**Crystals that contain potassium and their calculated shear modulus and effective electron mass**

Calculated values of the shear modulus and effective electron mass for 18 crystals that contain potassium are summarized below. The calculations used r2SCAN as implemented in the unnamed plane-wave code.

```
crystal,structure,shear modulus (GPa),electron mass (mₑ)
KLaZr2O6,Fm-3m,93.44,2.9
KClO3,R3m,11.78,1.1
K3PSe2S2,Fmm2,7.84,0.8
KLaZr2O6,P4/mmm,89.30,0.6
KLaTi2O6,Fm-3m,117.62,0.6
K3NaSe2O8,P-3m1,20.78,0.6
K3Ta2NbO9,P4/mmm,131.91,0.4
K4BrCl3,R-3m,9.94,0.4
K2Na3Cl5,I4/mmm,12.77,0.4
K4ICl3,Pm-3m,8.84,0.4
KTaO3,cubic perovskite,135.31,0.4
K2TaSbO6,Fm-3m,131.93,0.4
KNaAl2Te4,I422,13.08,0.3
Cs2Rb3KBr6,Cmmm,9.32,0.3
RbKSn2O3,R-3m,24.08,0.3
K4CdAsP,R3m,8.24,0.3
K2GeSnSb2,P3m1,16.19,0.2
KInSe2,R-3m,21.73,0.2
```

The values of the shear modulus span a range between K3PSe2S2, at 7.84 GPa, and KTaO3, at 135.31 GPa. No systematic connection between the effective electron mass and the shear modulus is apparent in these results. A mean shear modulus of 133.05 GPa is found for the 3 crystals that contain tantalum, compared with 31.00 GPa for the rest.